**Computed mean nearest-neighbour distance and density of states near the Fermi level of selected crystals that contain aluminium**

For 11 crystals that contain aluminium, the mean nearest-neighbour distance and density of states near the Fermi level were calculated with SIESTA 5.4.2 at the optB88-vdW level and are given in the table.

| crystal | structure | mean nearest-neighbour distance (Å) | DOS within 0.2 eV of the Fermi level (states/eV per atom) |
|---|---|---|---|
| AlBiSb2Te6 | R3m | 3.034 | 0.04 |
| AlCu2Pt | R3m | 2.534 | 0.25 |
| Al4SbN3 | Cm | 1.996 | 0.25 |
| AlCu2Ag | R-3m | 2.559 | 0.27 |
| AlCu6Sn | Pmm2 | 2.580 | 0.29 |
| TaAl2W3Mo2 | C2 | 2.587 | 0.32 |
| AlPt | CsCl type | 2.694 | 0.33 |
| LaAlAu3Si | P2/m | 2.798 | 0.39 |
| AlCu2Ir | R3m | 2.509 | 0.46 |
| AlNiCuIr | R3m | 2.482 | 0.75 |
| Ti2TaAl2W3 | C2 | 2.587 | 1.16 |

The highest density of states near the Fermi level in the table is that of Ti2TaAl2W3, 1.16 states/eV per atom, and the lowest is that of AlBiSb2Te6, 0.04 states/eV per atom. The values show no clear connection between density of states near the Fermi level and mean nearest-neighbour distance.